# Bismuth-doped crystals: distance to the site's neighbours, substitution energy and density of states near the Fermi level

Below are 9 bismuth-doped crystals. For each one the table gives the distance to the site's neighbours, substitution energy and density of states near the Fermi level, as calculated with LDA in VASP.

| crystal | crystal structure | defect | mean distance to neighbours (Å) | substitution energy (eV) | DOS within 0.4 eV of the Fermi level (states/eV per atom) |
|---|---|---|---|---|---|
| TaNb2C3 | Immm | Bi-doped, +2% biaxial strain in the (001) plane, cell of 30 atoms | 2.34 | 7.067 | 0.305 |
| ZrHfTiN3 | P3m1 | Bi-doped, cell of 24 atoms | 2.35 | 8.021 | 0.320 |
| MoN | P6_3/mmc | Bi-doped, cell of 32 atoms | 2.36 | 6.692 | 0.413 |
| HfNbN2 | P-3m1 | Bi-doped, cell of 32 atoms | 2.39 | 6.516 | 0.264 |
| ZrHfN2 | P-3m1 | Bi-doped, cell of 32 atoms | 2.42 | 7.130 | 0.255 |
| Ga2InSbAs2 | P3m1 | Bi-doped, cell of 24 atoms | 2.65 | 0.472 | 0.055 |
| BaLaAuSi3 | Amm2 | Bi-doped, cell of 24 atoms | 2.74 | 0.298 | 0.507 |
| Ge6SnPb | P3m1 | Bi-doped, cell of 32 atoms | 2.79 | 0.669 | 0.192 |
| Zr4CdSnC2 | P-6m2 | Bi-doped, cell of 32 atoms | 3.20 | 0.462 | 0.488 |

For these crystals, substitution energy and density of states near the Fermi level do not follow each other in any clear way. Every defect is neutral. The energies count atoms as exchanged with the pure elements.